Crystals of space group R-3m that contain antimony: minimum direct gap, density, volume per atom and formation energy

This table holds minimum direct gap, density, volume per atom and formation energy of 11 crystals of space group R-3m that contain antimony. Each value is a PBE result from VASP 6.6.1.

<table>
<tr><th>crystal</th><th>minimum direct gap (eV)</th><th>density (g/cm³)</th><th>volume per atom (Å³)</th><th>formation energy (eV/atom)</th></tr>
<tr><td>NaLiSb2F12</td><td>4.7</td><td>3.010</td><td>17.3</td><td>-2.530</td></tr>
<tr><td>Si4BiSb3O14</td><td>2.5</td><td>6.326</td><td>10.9</td><td>-1.817</td></tr>
<tr><td>Li2Co3SbO8</td><td>0.8</td><td>5.190</td><td>10.1</td><td>-1.447</td></tr>
<tr><td>PbSb2O6</td><td>2.2</td><td>7.472</td><td>13.5</td><td>-1.366</td></tr>
<tr><td>KSbO2</td><td>1.5</td><td>4.694</td><td>17.1</td><td>-1.211</td></tr>
<tr><td>KSbS2</td><td>1.4</td><td>3.509</td><td>26.6</td><td>-0.686</td></tr>
<tr><td>K5AuSb2</td><td>1.0</td><td>3.478</td><td>38.0</td><td>-0.481</td></tr>
<tr><td>Cs5AuSb2</td><td>1.2</td><td>4.826</td><td>47.5</td><td>-0.461</td></tr>
<tr><td>Rb5AuSb2</td><td>0.8</td><td>4.236</td><td>42.5</td><td>-0.449</td></tr>
<tr><td>Na5AuSb2</td><td>0.8</td><td>4.118</td><td>28.0</td><td>-0.447</td></tr>
<tr><td>LiSbTe2</td><td>0.8</td><td>5.546</td><td>28.7</td><td>-0.446</td></tr>
</table>

Crystals with a larger volume per atom mostly have a higher formation energy as well. The tendency does not always hold. For Cs5AuSb2, the volume per atom is larger than for LiSbTe2 (47.5 Å³ against 28.7 Å³), and still its formation energy is lower (-0.461 eV/atom against -0.446 eV/atom).